Calculations with PBEsol in the unnamed code gave maximum gap near the Fermi level and maximum shift of a host atom for 18 point defects in crystals that contain magnesium. The table collects the results.

```json
[
  {"crystal": "MgNb2S4", "crystal structure": "Pnnm", "defect": "H interstitial, cell of 29 atoms", "max. gap near the Fermi level (eV)": 0.3, "max. shift of a host atom (Å)": 0.1},
  {"crystal": "MgPbTeSe", "crystal structure": "R3m", "defect": "Te-on-Mg antisite, cell of 28 atoms", "max. gap near the Fermi level (eV)": 0.3, "max. shift of a host atom (Å)": 0.6},
  {"crystal": "MgHgTeSe", "crystal structure": "R3m", "defect": "F interstitial, cell of 29 atoms", "max. gap near the Fermi level (eV)": 0.4, "max. shift of a host atom (Å)": 0.5},
  {"crystal": "MgPb5Se4S2", "crystal structure": "P-1", "defect": "Se-on-Pb antisite (next to 2 S and 4 Se), cell of 36 atoms", "max. gap near the Fermi level (eV)": 0.4, "max. shift of a host atom (Å)": 0.3},
  {"crystal": "Na4Mg4Sb3P", "crystal structure": "Cm", "defect": "Na vacancy (site 4 of 4), cell of 47 atoms", "max. gap near the Fermi level (eV)": 0.5, "max. shift of a host atom (Å)": 0.3},
  {"crystal": "Ba2MgP2", "crystal structure": "Ibam", "defect": "Mg interstitial, cell of 31 atoms", "max. gap near the Fermi level (eV)": 0.8, "max. shift of a host atom (Å)": 0.5},
  {"crystal": "Mg2SiSnN4", "crystal structure": "Pc", "defect": "Mg interstitial, cell of 33 atoms", "max. gap near the Fermi level (eV)": 1.0, "max. shift of a host atom (Å)": 1.8},
  {"crystal": "Mg2Zn5O7", "crystal structure": "R3m", "defect": "O vacancy (site 3 of 7), cell of 41 atoms", "max. gap near the Fermi level (eV)": 1.3, "max. shift of a host atom (Å)": 0.3},
  {"crystal": "MgZn4Te2Se3", "crystal structure": "Cm", "defect": "Se vacancy (next to 2 Mg and 2 Zn), cell of 29 atoms", "max. gap near the Fermi level (eV)": 1.3, "max. shift of a host atom (Å)": 0.7},
  {"crystal": "MgCdSeS", "crystal structure": "P3m1", "defect": "Se vacancy, cell of 35 atoms", "max. gap near the Fermi level (eV)": 1.6, "max. shift of a host atom (Å)": 0.9},
  {"crystal": "MgGaInO4", "crystal structure": "R3m", "defect": "Mg vacancy, cell of 27 atoms", "max. gap near the Fermi level (eV)": 1.7, "max. shift of a host atom (Å)": 0.2},
  {"crystal": "Ba3MgTaNbO9", "crystal structure": "P3m1", "defect": "Ba interstitial, cell of 31 atoms", "max. gap near the Fermi level (eV)": 1.7, "max. shift of a host atom (Å)": 1.6},
  {"crystal": "MgZnO2", "crystal structure": "R3m", "defect": "Mg-on-Zn antisite, cell of 28 atoms", "max. gap near the Fermi level (eV)": 1.8, "max. shift of a host atom (Å)": 0.0},
  {"crystal": "MgTiO3", "crystal structure": "C2/m", "defect": "O vacancy (5-fold site), cell of 29 atoms", "max. gap near the Fermi level (eV)": 2.2, "max. shift of a host atom (Å)": 0.1},
  {"crystal": "Mg2HfSiO6", "crystal structure": "R3", "defect": "O vacancy (1-fold site), cell of 39 atoms", "max. gap near the Fermi level (eV)": 2.5, "max. shift of a host atom (Å)": 0.1},
  {"crystal": "Mg3Zn2O5", "crystal structure": "R-3m", "defect": "Mg-on-Zn antisite, cell of 40 atoms", "max. gap near the Fermi level (eV)": 2.6, "max. shift of a host atom (Å)": 0.0},
  {"crystal": "MgTiTa2O8", "crystal structure": "P2", "defect": "O interstitial, cell of 25 atoms", "max. gap near the Fermi level (eV)": 2.6, "max. shift of a host atom (Å)": 0.6},
  {"crystal": "MgH2", "crystal structure": "Imma", "defect": "O interstitial, cell of 73 atoms", "max. gap near the Fermi level (eV)": 3.0, "max. shift of a host atom (Å)": 1.3}
]
```

In this table the maximum shift of a host atom and the maximum gap near the Fermi level show no clear relation.